Films that contain yttrium: computed work function and surface energy

Each row is one of 12 films that contain yttrium. The columns hold the work function and surface energy. We calculated them in Quantum ESPRESSO with PBEsol.

```
crystal,crystal structure,film,work function (eV),surface energy (J/m²)
YGaPb(10-10),P-62m,13.3 Å,3.5,0.9
YNi(010),Pnma,8.1 Å,3.5,1.4
YCrO4(001),I4_1/a,8.4 Å,4.9,0.7
Y3Au2(100),P4/mbm,4.0 Å,3.3,1.3
YCu(110),CsCl type,9.7 Å,3.3,1.2
YAgSb2(100),P4/nmm,8.6 Å,4.2,1.0
YAl2GaN4(010),C2/m,4.6 Å,4.3,2.5
YSb(110),rock salt,13.0 Å,4.0,1.2
YNi2Si2(100),I4/mmm,3.9 Å,4.3,2.0
YAgSi(10-10),P-62m,6.0 Å,3.1,1.7
YCo2Ge2(100),I4/mmm,3.9 Å,4.3,1.8
YSc(11-20),WC type,3.4 Å,2.8,1.3
```

The work function spans a range from 2.8 eV for YSc(11-20) to 4.9 eV for YCrO4(001). Knowing the work function of a crystal in this table does not tell you much about its surface energy.